Screening results: work function and density of states near the Fermi level for films with (110) faces

This table brings together the work function and density of states near the Fermi level of 9 films with (110) faces. The numbers come from calculations with WC in GPAW 26.7.0. Before these calculations, all structures had been relaxed with PBEsol.

| crystal | crystal structure | film | work function (eV) | DOS within 0.2 eV of the Fermi level (states/eV per atom) |
|---|---|---|---|---|
| MnFe3(110) | P4/mmm | 7.8 Å | 5.0 | 1.18 |
| MnCoNiPd(110) | Pmm2 | 8.5 Å | 4.8 | 0.98 |
| ZrN(110) | rock salt | 6.4 Å | 2.9 | 0.45 |
| In2Au(110) | – | 9 Å, Au at the surface | 4.3 | 0.38 |
| ScAl(110) | CsCl type | 16.6 Å | 3.7 | 0.56 |
| W(110) | bcc | 4.5 Å | 4.7 | 1.01 |
| WMoN(110) | I4_1md | 7.5 Å | 4.3 | 0.58 |
| Co(110) | fcc | 8.6 Å | 4.6 | 1.12 |
| SnPb(110) | Pmma | 11.8 Å | 3.8 | 0.56 |

MnFe3(110) stands out with the largest work function in the table (5.0 eV), and ZrN(110) has the smallest work function (2.9 eV). Sorting the table by density of states near the Fermi level shows that the work function mostly increases along with it, in the sense that a higher density of states near the Fermi level tends to go with a larger work function. Compare ScAl(110) with In2Au(110): the density of states near the Fermi level is higher for ScAl(110) (0.56 states/eV per atom against 0.38 states/eV per atom), while the work function is smaller (3.7 eV against 4.3 eV). Co(110) and MnCoNiPd(110) break the pattern as well: Co(110) has the higher density of states near the Fermi level (1.12 states/eV per atom against 0.98 states/eV per atom), yet its work function is smaller than that of MnCoNiPd(110) (4.6 eV against 4.8 eV).